## A table of change in volume per atom and maximum gap near the Fermi level for point defects in crystals that contain oxygen

The table below lists the change in volume per atom and maximum gap near the Fermi level of 10 point defects in crystals that contain oxygen. All values were calculated with r2SCAN+D3(BJ) in GPAW.

| crystal | crystal structure | defect | change in volume (%) | max. gap near the Fermi level (eV) |
|---|---|---|---|---|
| AgIO4 | I-42m | S-doped, cell of 24 atoms | -5.2 | 1.84 |
| PbO | P4/nmm | 25% Ag | -4.2 | 0.84 |
| SnO | Pmn2_1 | 25% F, −0.5% biaxial strain in the (010) plane | -3.0 | 1.19 |
| ZnSn7O8 | Pmm2 | 12.5% N | -2.9 | 0.21 |
| BiIO | P4/nmm | Sn-doped, cell of 24 atoms | -1.0 | 0.67 |
| ZrO2 | CdI2 type | 16.7% N | 0.6 | 2.16 |
| SiO2 | I4/mcm | Sb-doped, cell of 24 atoms | 3.9 | 2.90 |
| MgO | rock salt | 25% F | 12.3 | 3.79 |
| GeO2 | rutile | 25% F | 15.2 | 0.26 |
| Ba2PbO4 | I4/mmm | 25% Cl | 29.2 | 0.71 |

If we compare change in volume per atom and maximum gap near the Fermi level, no consistent pattern emerges in this set. Among these crystals, the change in volume per atom is largest for Ba2PbO4 with 25% Cl and smallest for S-doped AgIO4, with values of 29.2 % and -5.2 % respectively.